Using VASP, the lattice parameter a and density of 11 crystals of the Cu3Au type that contain arsenic were calculated with PBE. The results are set out in the table below. Note the difference in kind: the mean atomic mass comes from the formula, not from the calculations.

```
crystal  a (Å)  density (g/cm³)  mean atomic mass (u)
Mo3As     3.96             9.72                  90.7
TaAs3     4.18             9.20                 101.4
RuAs3     4.08             7.97                  81.5
MoAs3     4.13             7.58                  80.2
Sn3As     4.68             7.00                 107.8
As3Se     4.29             6.41                  75.9
AsSe3     4.33             6.37                  78.0
ScAs3     4.26             5.83                  67.4
AlAs3     4.24             5.50                  62.9
KAs3      4.46             4.92                  66.0
Si3As     4.02             4.07                  39.8
```

By and large, mean atomic mass and density rise together in this table, with a higher mean atomic mass usually meaning a higher density. An exception is Sn3As: its mean atomic mass is higher than that of Mo3As (107.8 u against 90.7 u), yet its density is lower (7.00 g/cm³ against 9.72 g/cm³).

Density is the mean atomic mass divided by the volume per atom. For Sn3As the mean atomic mass is larger than for Mo3As, but the volume per atom is 25.6 Å³ against 15.5 Å³, and this extra room is why Sn3As ends up less dense. The density ranges from 4.07 g/cm³ for Si3As to 9.72 g/cm³ for Mo3As.